Calculated minimum direct gap, effective hole mass and mean nearest-neighbour distance for crystals of three elements

The table lists the minimum direct gap, effective hole mass and mean nearest-neighbour distance of 11 crystals of three elements, calculated with LDA in GPAW. Unlike the other columns, the mean atomic mass follows directly from the formula.

| crystal | minimum direct gap (eV) | hole mass (mₑ) | mean atomic mass (u) | mean nearest-neighbour distance (Å) |
|---|---|---|---|---|
| Si3Ge3N8 (Imm2) | 2.1 | 0.76 | 29.6 | 1.8476 |
| GaAl3N4 (P-43m) | 3.4 | 0.99 | 25.8 | 1.8939 |
| TiSO (P2_13) | 1.6 | 0.63 | 32.0 | 2.0959 |
| CaMgO2 (R-3m) | 4.6 | 0.89 | 24.1 | 2.1936 |
| Al6SbAs5 (P3m1) | 0.8 | 0.28 | 54.9 | 2.4526 |
| LiAlBr4 (Cmmm) | 2.3 | 0.97 | 58.9 | 2.4797 |
| TiPdGe (half-Heusler) | 1.5 | 0.82 | 75.6 | 2.5253 |
| Na3HI2 (P4/mmm) | 3.7 | 1.27 | 54.0 | 2.6042 |
| TiRhSb (half-Heusler) | 1.7 | 0.69 | 90.8 | 2.6076 |
| Na2Mg3Te4 (P-43m) | 2.1 | 0.48 | 69.9 | 2.8381 |
| SrLiP (P-62m) | 1.1 | 0.28 | 41.8 | 2.8382 |

The mean nearest-neighbour distance ranges from 1.8476 Å for Si3Ge3N8 to 2.8382 Å for SrLiP. The mean nearest-neighbour distance and the mean atomic mass mostly rise together across the table. Compare SrLiP with TiPdGe: the mean nearest-neighbour distance is 2.8382 Å against 2.5253 Å, while the mean atomic mass is 41.8 u against 75.6 u, so SrLiP has the lower mean atomic mass despite the larger mean nearest-neighbour distance. CaMgO2 is a further exception. Its mean nearest-neighbour distance is larger than that of Si3Ge3N8 (2.1936 Å against 1.8476 Å), yet its mean atomic mass is lower than that of Si3Ge3N8 (24.1 u against 29.6 u). With almost equal mean nearest-neighbour distances of 2.8381 Å and 2.8382 Å, the crystals Na2Mg3Te4 and SrLiP still differ in mean atomic mass, at 69.9 u and 41.8 u.